We calculated the electron affinity, mean nearest-neighbour distance and surface energy for 15 films with (10-10) faces that contain sulfur and collected the results in the table below. The method was PBE, and the program was GPAW 26.7.0.

```
crystal               crystal structure    film  electron affinity (eV)  mean nearest-neighbour distance (Å)  surface energy (J/m²)
GaInS3(10-10)                       R32   5.6 Å                    4.45                                2.325                  0.028
ZnPbSeS(10-10)                   P6_3mc   6.8 Å                    3.37                                2.513                  0.086
Hg2SeS(10-10)                    P6_3mc   7.5 Å                    5.04                                2.544                  0.169
Zn3Se2S(10-10)                   P6_3mc   3.4 Å                    3.45                                2.339                  0.228
Zn2SeS(10-10)                    P6_3mc   3.4 Å                    3.54                                2.295                  0.247
PbS(10-10)                       P6_3mc  14.2 Å                    4.23                                2.812                  0.270
Mg3Cd3Te2SeS3(10-10)               P31m   6.5 Å                    3.82                                2.513                  0.288
CdS(10-10)                     wurtzite   7.3 Å                    4.34                                2.479                  0.311
ScInS3(10-10)                  P6_3/mmc   7.2 Å                    5.04                                2.485                  0.332
Sn2PbS3(10-10)                    P-3m1   3.6 Å                    4.04                                2.570                  0.337
ZnS(10-10)                     wurtzite  10.0 Å                    3.78                                2.296                  0.382
NaS(10-10)                        P-62m  11.1 Å                    3.51                                2.474                  0.427
CaMgS2(10-10)                      R-3m   5.6 Å                    2.55                                2.552                  0.776
NaNbS2(10-10)                  P6_3/mmc   5.9 Å                    4.03                                2.534                  1.131
Hf3As2S3(10-10)                   P-62m   6.2 Å                    3.55                                2.450                  1.525
```

In this set of crystals, the electron affinity told us little about the surface energy. We saw no clear pattern between them.